# Density and lattice parameter a of crystals of the CsCl type

The density and lattice parameter a of 10 crystals of the CsCl type are collected here. Each value is the result of a calculation with PBE in GPAW.

| crystal | density (g/cm³) | a (Å) |
|---|---|---|
| KI | 3.390 | 4.33 |
| KBr | 3.007 | 4.04 |
| KCl | 2.224 | 3.82 |
| NaIn | 4.227 | 3.78 |
| YZn | 5.616 | 3.57 |
| CaPd | 5.460 | 3.55 |
| HfPt | 16.719 | 3.34 |
| MgAg | 5.921 | 3.33 |
| FeSi | 6.547 | 2.77 |
| BeCo | 6.417 | 2.60 |

HfPt has the highest density in the table, 16.719 g/cm³. The lowest density belongs to KCl, at 2.224 g/cm³. There is a broad trend in the table. A higher density tends to go with a smaller lattice parameter a, though not in every case. Compare KI with KCl. With 3.390 g/cm³ against 2.224 g/cm³, KI has the higher density. Its lattice parameter a, however, is larger, at 4.33 Å against 3.82 Å. HfPt and BeCo form a further exception. For HfPt the density is 16.719 g/cm³ and for BeCo it is 6.417 g/cm³, so HfPt has the higher density. Even so, the lattice parameter a of HfPt, 3.34 Å, is larger than that of BeCo, 2.60 Å. Down the group, the density rises at each step: KCl 2.224 g/cm³, KBr 3.007 g/cm³, KI 3.390 g/cm³.

As a rule, PBE gives slightly too large volumes and hence slightly too low densities.